## Calculated net spin moment per atom and density of states near the Fermi level of crystals of two elements

The table lists net spin moment per atom and density of states near the Fermi level for 16 crystals of two elements. All values were calculated with PW91 in VASP. The geometries used here come from an earlier relaxation with PBE.

| crystal | structure | net moment per atom (μB) | DOS within 0.2 eV of the Fermi level (states/eV per atom) |
|---|---|---|---|
| CrAu4 | I4/m | 0.762 | 0.51 |
| Au7Mo | Im-3m | 0.450 | 0.53 |
| VAg3 | Cu3Au type | 0.871 | 0.70 |
| FeAu7 | Im-3m | 0.388 | 0.81 |
| FeB | Pnma | 0.568 | 0.82 |
| Fe2Ni | I4/mmm | 1.851 | 0.82 |
| FeNi | R-3m | 1.594 | 0.93 |
| FeCo | P2_1/m | 2.158 | 0.95 |
| FeCo | C2/m | 2.141 | 0.95 |
| FeNi | C2/m | 1.594 | 0.96 |
| FeCl2 | rutile | 1.333 | 1.21 |
| Fe4Co3 | R-3m | 2.126 | 1.24 |
| CoRu | Cmmm | 0.270 | 1.42 |
| CoIr | R-3m | 0.750 | 1.47 |
| MnCo | C2/m | 1.776 | 1.65 |
| Ti3Mo | Fm-3m | 0.357 | 2.05 |

The net spin moment per atom and the density of states near the Fermi level appear unrelated here. The 3 crystals that contain gold have a mean net spin moment per atom of 0.533 μB, the others a mean of 1.338 μB. At 2.158 μB, the net spin moment per atom of FeCo (P2_1/m) is the largest in the table. The smallest is that of CoRu, at 0.270 μB.